The following table contains 9 films that contain silicon. For each, the surface energy and density of states near the Fermi level were computed with LDA in VASP 6.6.1.

```
crystal         crystal structure    film  surface energy (J/m²)  DOS within 0.2 eV of the Fermi level (states/eV per atom)
Pd2Si(10-10)                P-62m  11.1 Å                  1.869                                                      0.253
MoSi2(001)                 I4/mmm  15.6 Å                  2.661                                                      0.255
ZnSiAsP(11-20)                R3m   5.7 Å                  0.877                                                      0.326
NiPdSi2(010)               P2_1/m   6.7 Å                  1.948                                                      0.398
SiSn2C(11-20)                 R3m   5.8 Å                  0.844                                                      0.506
PdPtSi2(010)               Pmc2_1   5.9 Å                  2.314                                                      0.521
TiSi2(100)                   Fddd   4.7 Å                  2.316                                                      0.625
Hf2Si(100)                 I4/mcm  12.9 Å                  2.932                                                      0.640
LaSi(001)                    Pnma   8.9 Å                  1.307                                                      0.983
```

In this table, the surface energy shows no clear dependence on the density of states near the Fermi level. The highest surface energy in the table belongs to Hf2Si(100) (2.932 J/m²), the lowest to SiSn2C(11-20) (0.844 J/m²).